### Results on mean nearest-neighbour distance, band gap, electron affinity and surface energy for films with (010) faces that contain sulfur

For 8 films with (010) faces that contain sulfur, mean nearest-neighbour distance, band gap, electron affinity and surface energy were calculated with the unnamed plane-wave code at the r2SCAN level, and the results are collected below.

| crystal | crystal structure | film | mean nearest-neighbour distance (Å) | band gap (eV) | electron affinity (eV) | surface energy (J/m²) |
|---|---|---|---|---|---|---|
| Mg2SnS3(010) | Immm | 13.7 Å | 2.625 | 1.26 | 3.15 | 0.220 |
| Ga2In2Te5S(010) | Cm | 8.3 Å | 2.557 | 1.64 | 3.99 | 0.258 |
| Ge2SnTe2S(010) | Cm | 8.4 Å | 2.587 | 0.93 | 3.89 | 0.270 |
| InBiS2(010) | P2_1/m | 11.1 Å | 2.574 | 0.68 | 4.61 | 0.288 |
| SrS3(010) | Aea2 | 8.1 Å | 2.300 | 1.77 | 3.42 | 0.312 |
| Mg2CdSeS2(010) | Cmc2_1 | 3.6 Å | 2.400 | 3.52 | 2.89 | 0.421 |
| SrSO3(010) | P2_1/m | 13.1 Å | 1.736 | 4.46 | 1.53 | 0.653 |
| Cd4PbS5(010) | C2/m | 5.8 Å | 2.662 | 0.22 | 4.67 | 0.805 |

As a rule, a larger band gap goes along with a smaller electron affinity in this table. For Ga2In2Te5S(010) and Mg2SnS3(010), things go the other way: Ga2In2Te5S(010) leads in band gap with 1.64 eV against 1.26 eV, but its electron affinity is larger, at 3.99 eV compared with 3.15 eV. Among these crystals, Cd4PbS5(010) has the largest electron affinity (4.67 eV) and SrSO3(010) the smallest (1.53 eV).